## Band gap, volume per atom and Debye temperature of crystals that contain aluminium

Band gap, volume per atom and Debye temperature were calculated for 10 crystals that contain aluminium with RPBE in VASP 6.6.1 and are collected below.

```
crystal,structure,band gap (eV),volume per atom (Å³),elastic Debye temperature (K)
AlN,rock salt,4.4,8.56,1154
ScAl3N4,Pm-3m,2.2,9.55,1028
ScAlN2,P4/mmm,0.8,10.40,947
Sc3AlN4,Pm-3m,0.5,11.15,893
Ba2TaAlO6,Fm-3m,3.5,13.39,477
AlRu,CsCl type,0.0,13.76,508
Al2RhIr,P4/mmm,0.0,13.83,411
AlP,zinc blende,1.7,21.23,545
Al4AsP3,P-43m,1.4,21.90,491
Al3As2P,I-4m2,1.6,23.07,425
```

Where the Debye temperature is higher, the volume per atom is mostly smaller. Exception: AlP has the higher Debye temperature (545 K vs 477 K for Ba2TaAlO6), but its volume per atom is larger (21.23 Å³ vs 13.39 Å³). Al4AsP3 against Al2RhIr is a further case. The Debye temperature of Al4AsP3 is higher (491 K against 411 K), while its volume per atom, at 21.90 Å³, is larger than the 13.83 Å³ found for Al2RhIr. AlN has the highest Debye temperature in the table, 1154 K. Al2RhIr has the lowest, 411 K. Averaged over the 4 crystals that contain nitrogen, the Debye temperature is 1006 K. Over the rest it is 476 K.

As is usual for RPBE, volumes are slightly overestimated and densities correspondingly slightly underestimated.